## Mean nearest-neighbour distance and band gap of crystals of space group P6_3mc that contain sulfur

VASP calculations at the rev-vdW-DF2 level were carried out for 9 crystals of space group P6_3mc that contain sulfur, and the resulting mean nearest-neighbour distance and band gap are tabulated below.

```
crystal  mean nearest-neighbour distance (Å)  band gap (eV)
BiSCl                                 2.8000          1.575
PbS2                                  2.7340          0.000
SnS                                   2.7048          0.000
HgPbSeS                               2.6973          0.557
CdPbSeS                               2.6751          1.008
ZnPbSeS                               2.5306          0.575
ZnIn2S4                               2.4589          0.148
In2CuS4                               2.4220          0.000
PtS2                                  2.3998          0.710
```

Among the crystals listed, BiSCl has the largest mean nearest-neighbour distance, at 2.8000 Å, and PtS2 the smallest, at 2.3998 Å. For these crystals, the band gap cannot be judged from the mean nearest-neighbour distance, as no clear trend is seen. Along ZnPbSeS 2.5306 Å, CdPbSeS 2.6751 Å, HgPbSeS 2.6973 Å, where only one element changes down a group of the periodic table, the mean nearest-neighbour distance increases steadily.